This table gives 13 crystals that contain nitrogen and their minimum direct gap, volume per atom and density. All values come from PBE calculations run in VASP.

```
crystal            minimum direct gap (eV)  volume per atom (Å³)  density (g/cm³)
Ca2HN (P-3m1)                          1.8                16.466              2.4
BeSiN2 (P3m1)                          3.7                 8.561              3.2
BeSiN2 (I-42d)                         3.6                 8.473              3.2
Al3BN4 (Pm)                            4.2                 9.438              3.3
Ti3Si3N8 (Pm)                          2.0                12.324              3.3
Mg4SiGe2SnN8 (P1)                      2.5                12.266              4.2
Ga6P5N (C222)                          0.8                19.066              4.3
MgScGaSnN4 (Pm)                        1.1                13.765              4.7
Nb3Ga3N8 (Pm)                          2.0                14.293              5.0
Ge3N4 (P31c)                           2.0                12.775              5.1
MgGa2N2 (R-3m)                         1.4                11.989              5.3
AlGaIn3N5 (Cm)                         0.3                13.941              6.1
Ga5InN6 (Cm)                           1.1                12.440              6.1
```

Among these crystals, the volume per atom is largest for Ga6P5N and smallest for BeSiN2 (I-42d). The values are 19.066 Å³ and 8.473 Å³. The table shows a tendency. The larger the volume per atom, the smaller the minimum direct gap, in most cases. The tendency does not hold for Nb3Ga3N8 and Ga5InN6. The volume per atom of Nb3Ga3N8 is larger: 14.293 Å³ against 12.440 Å³. But its minimum direct gap is larger: 2.0 eV against 1.1 eV. An additional exception involves Ge3N4 and MgGa2N2. Ge3N4 has a larger volume per atom, with 12.775 Å³ against 11.989 Å³ for MgGa2N2. Its minimum direct gap of 2.0 eV is nevertheless larger than the 1.4 eV of MgGa2N2. The mean volume per atom is 10.406 Å³ for the 4 crystals that contain silicon. It is 13.797 Å³ for the rest. With PBE, volumes are usually a little too large. As a result, densities are a little too low.